Band gap and elastic constant C13 of crystals that contain strontium

VASP calculations with GAM provided the band gap and elastic constant C13 of the 8 crystals that contain strontium in the table.

```
crystal,structure,band gap (eV),C13 (GPa)
Sr2Au2AsP,P-6m2,0.000,18.63
SrRhAs,P6_3/mmc,0.000,31.90
SrIrAs,P6_3/mmc,0.000,33.05
SrCa2SbN,P4/mmm,0.000,18.57
SrB2C2,I4/mcm,0.539,16.40
SrCa2Te3,P-3m1,1.765,19.66
SrCa2Se3,P-3m1,2.263,24.43
SrCa2S3,P-3m1,2.705,30.57
```

The band gap does not vary in any consistent way with the elastic constant C13 among these crystals. SrIrAs has the highest elastic constant C13 in the table, 33.05 GPa. The lowest value, 16.40 GPa, belongs to SrB2C2.